Change in volume per atom and distance to the site's neighbours for point defects in crystals that contain selenium

This table gives the change in volume per atom and distance to the site's neighbours of 11 point defects in crystals that contain selenium. The values come from SevenNet-0+D3(BJ) calculations run in SevenNet.

| crystal | crystal structure | defect | change in volume (%) | mean distance to neighbours (Å) |
|---|---|---|---|---|
| ZrHf2Se3S3 | P3m1 | Sb-doped, cell of 36 atoms | 3.65 | 2.901 |
| In2SeS | P-6m2 | As-doped, cell of 32 atoms | 0.43 | 2.595 |
| W3MoSe4S4 | Cm | 12.5% Cl | -0.26 | 2.527 |
| W4Se5S3 | P3m1 | 6.67% Cl | -0.22 | 2.541 |
| SbSeI | P2_1/c | S-doped, cell of 36 atoms | -0.95 | 2.548 |
| Cd8Se3S5 | P3m1 | 12.5% Al | -2.85 | 2.486 |
| GaInSe2 | P3m1 | 8.33% Sn | 0.55 | 2.677 |
| ZrHfSe2S2 | P3m1 | As-doped, +1% biaxial strain in the (0001) plane, cell of 24 atoms | 0.87 | 2.684 |
| In4TeSe2S | P3m1 | Bi-doped, cell of 32 atoms | -0.03 | 2.912 |
| Hf3SeS5 | P3m1 | V-doped, cell of 36 atoms | -1.76 | 2.427 |
| ZnSe2 | Pa-3 | S-doped, cell of 24 atoms | -0.98 | 2.491 |

A larger change in volume per atom tends to go with a larger distance to the site's neighbours. The rule does not hold for every pair. Against the trend, the distance to the site's neighbours of GaInSe2 with 8.33% Sn is smaller than that of Bi-doped In4TeSe2S, at 2.677 Å against 2.912 Å. This holds although the change in volume per atom of GaInSe2 with 8.33% Sn is larger, at 0.55 % against -0.03 %.